# Maximum atomic spin moment, formation energy, band gap on the k-point mesh and volume per atom for a set of crystals that contain sodium

The table below lists the maximum atomic spin moment, formation energy, band gap on the k-point mesh and volume per atom of 13 crystals that contain sodium, calculated with PBE+U in VASP. A gap below 0.1 eV counts as zero.

| crystal | structure | max. spin moment of an atom (μB) | formation energy (eV/atom) | gap on the k-point mesh (eV) | volume per atom (Å³) |
|---|---|---|---|---|---|
| Na2Zn2Co4O7 | P4_2nm | 2.62 | -1.433 | 0.8 | 12.9 |
| Na4FeAuO5 | Cmcm | 4.20 | -1.543 | 2.0 | 13.7 |
| Na8MnO6 | P6_3cm | 2.96 | -1.609 | 0.8 | 14.9 |
| Na3Mn2PdO6 | C2/m | 4.28 | -1.726 | 0.0 | 11.5 |
| Na2NiO2F | P-3m1 | 1.48 | -1.854 | 0.0 | 11.0 |
| Na2FeS2O6 | C2/m | 3.76 | -1.859 | 4.4 | 12.9 |
| NaMn5O8 | Pmna | 4.52 | -1.970 | 0.0 | 11.5 |
| NaFeMo2O8 | C2/c | 4.34 | -2.044 | 2.6 | 15.6 |
| NaLi2Cr6O12 | P-3 | 2.71 | -2.220 | 0.0 | 10.0 |
| Na3V3O8 | P-3m1 | 1.80 | -2.372 | 1.9 | 13.4 |
| Na2NiCuF6 | P4mm | 1.85 | -2.409 | 0.0 | 12.8 |
| NaNi2BiF8 | I422 | 1.84 | -2.541 | 3.8 | 13.2 |
| CsNa2Mn2F7 | I4/mmm | 4.65 | -2.935 | 3.8 | 15.9 |

No clear connection between the formation energy and the band gap on the k-point mesh can be seen among these crystals. Na2Zn2Co4O7 shows the highest formation energy in the table (-1.433 eV/atom), while the lowest belongs to CsNa2Mn2F7 (-2.935 eV/atom). Averaged over the 10 crystals that contain oxygen, the formation energy is -1.863 eV/atom, compared with -2.628 eV/atom for the rest.